**Calculated minimum direct gaps of crystals that contain sulfur**

For 11 crystals that contain sulfur, the minimum direct gaps were calculated with LAK, using VASP. The values are collected below. Before these calculations, the structures had been relaxed with r2SCAN. The mean atomic mass needs no calculation of the crystal. It is fixed by the chemical formula.

| crystal | mean atomic mass (u) | minimum direct gap (eV) |
|---|---|---|
| Zn2BeS3 (P3m1) | 39 | 3.94 |
| Na3SbS4 (I-43m) | 40 | 2.72 |
| Zn3Al2S6 (R3) | 40 | 3.64 |
| Rb2ZnSeSO6 (R-3m) | 40 | 4.77 |
| ZrTiS4 (P-4m2) | 45 | 0.77 |
| ZnS (zinc blende) | 49 | 3.21 |
| KBiS2 (R-3m) | 78 | 2.41 |
| InTlAg2S4 (I-4) | 83 | 0.48 |
| MgHg2S3 (P3m1) | 87 | 0.84 |
| Cd3Se2S (P3m1) | 88 | 1.43 |
| Pb3SeS2 (P-3m1) | 127 | 1.06 |

- The largest minimum direct gap in the set belongs to Rb2ZnSeSO6 at 4.77 eV, the smallest to InTlAg2S4 at 0.48 eV.
- As a tendency, the crystals with the larger minimum direct gaps are those with the lower mean atomic masses, with some exceptions.
- Compare Cd3Se2S and ZrTiS4: the minimum direct gap is 1.43 eV for Cd3Se2S and 0.77 eV for ZrTiS4, while the mean atomic mass is 88 u and 45 u. So here the larger minimum direct gap goes with the higher mean atomic mass.
- The mean minimum direct gap is 3.89 eV for the 4 crystals that contain zinc and 1.39 eV for those that do not.